# Elastic constant C44 and minimum direct gap of crystals of space group Pm-3m

The table below lists 7 crystals of space group Pm-3m with their elastic constant C44 and minimum direct gap, all calculated with LDA in CP2K.

| crystal | C44 (GPa) | minimum direct gap (eV) |
|---|---|---|
| Sc3AlN4 | 189.96 | 0.191 |
| Ca3AsBr3 | 19.22 | 1.496 |
| AlIn3N4 | 150.65 | 1.717 |
| Ca3AsI3 | 16.26 | 1.117 |
| Ca3PCl3 | 22.52 | 1.580 |
| Ca3AsCl3 | 21.16 | 1.589 |
| Ca3SbCl3 | 17.36 | 1.542 |

For this set of crystals, the elastic constant C44 and the minimum direct gap vary without any clear link between them. Consider Ca3PCl3 1.580 eV, Ca3AsCl3 1.589 eV, Ca3SbCl3 1.542 eV. A single element is replaced by the one below it in the same group, yet the minimum direct gap does not change in one direction throughout.